## Computed values of density and lattice parameter a: crystals of space group Pm-3m that contain chlorine

Calculations with PET-OMat-S+D3(BJ) in UPET gave the density and lattice parameter a shown here for 9 crystals of space group Pm-3m that contain chlorine. Mean atomic mass: obtained from the formula, not computed.

```
crystal   density (g/cm³)  a (Å)  mean atomic mass (u)
Sr3SbCl3            3.350   6.24                  70.1
Sr3AsCl3            3.330   6.05                  63.4
Sr3PCl3             3.101   5.98                  57.2
Ca3BiCl3            3.399   5.97                  62.2
Ca3AsCl3            2.697   5.70                  43.1
Sr3NCl3             3.449   5.69                  54.7
Ca3PCl3             2.388   5.64                  36.8
Li4Br3Cl            3.380   5.30                  37.9
Li4BrCl3            2.636   5.13                  26.8
```

The lattice parameter a is largest for Sr3SbCl3 (6.24 Å) and smallest for Li4BrCl3 (5.13 Å). Where the mean atomic mass is higher, the lattice parameter a is mostly larger as well. An exception is Ca3BiCl3: its mean atomic mass is higher than that of Sr3PCl3 (62.2 u against 57.2 u), but its lattice parameter a is smaller (5.97 Å against 5.98 Å). Splitting the table into the 4 crystals that contain strontium and the rest gives a mean lattice parameter a of 5.99 Å for the first group and 5.55 Å for the second. In Sr3NCl3 5.69 Å, Sr3PCl3 5.98 Å, Sr3AsCl3 6.05 Å, Sr3SbCl3 6.24 Å, only one element changes, and the lattice parameter a increases with each step down its group.